We compute the densities of states near the Fermi level of 10 crystals of space group P4/mmm with LDA, using FLEUR MaX-R8.1, and collect the results in the table below. A preceding relaxation with r2SCAN provides the crystal structures used here. The mean atomic mass column reflects the composition only and is not a result of the calculations.

| crystal | mean atomic mass (u) | DOS within 0.2 eV of the Fermi level (states/eV per atom) |
|---|---|---|
| Sr2NbPbO6 | 57 | 0.085 |
| CdPbSeS | 108 | 0.163 |
| NaBiTe2 | 122 | 0.257 |
| ZrTaC2 | 74 | 0.291 |
| TiTaNbAl5 | 57 | 0.367 |
| AlNiCu2 | 53 | 0.465 |
| In6Ni | 107 | 0.490 |
| Al4Ni3Rh | 48 | 0.501 |
| TaCu6W | 93 | 0.572 |
| TiTaAl2 | 71 | 0.689 |

No systematic connection between mean atomic mass and density of states near the Fermi level appears in these data.